## Table of Young's moduli for crystals that contain lead

The Young's moduli given here for 9 crystals that contain lead are results of SevenNet-0 calculations run in SevenNet. Unlike the other columns, the mean atomic mass is not calculated but taken from the formula.

| crystal | structure | mean atomic mass (u) | Young's modulus (GPa) |
|---|---|---|---|
| ZrTiPb2O6 | P4/mmm | 64.95 | 194.26 |
| Ba2Sn3PbO9 | P4/mmm | 65.47 | 199.18 |
| Sr2HfPbO6 | P4/mmm | 65.69 | 181.65 |
| Sr3PbO4 | Pm-3m | 66.76 | 97.80 |
| Sc4HgPb | P-6m2 | 97.94 | 30.09 |
| Si2Sn2Pb | R3m | 100.16 | 32.41 |
| SnPb3S4 | P4/mmm | 108.57 | 57.92 |
| AuSi2Pb2 | Aea2 | 133.51 | 29.08 |
| PbSe | rock salt | 143.09 | 48.59 |

The Young's modulus tends to fall as the mean atomic mass rises across the table. Compared with Sc4HgPb, SnPb3S4 goes against the tendency. Its mean atomic mass is higher (108.57 u against 97.94 u), but its Young's modulus is higher (57.92 GPa against 30.09 GPa). Of all entries, Ba2Sn3PbO9 has the highest Young's modulus (199.18 GPa) and AuSi2Pb2 the lowest Young's modulus (29.08 GPa).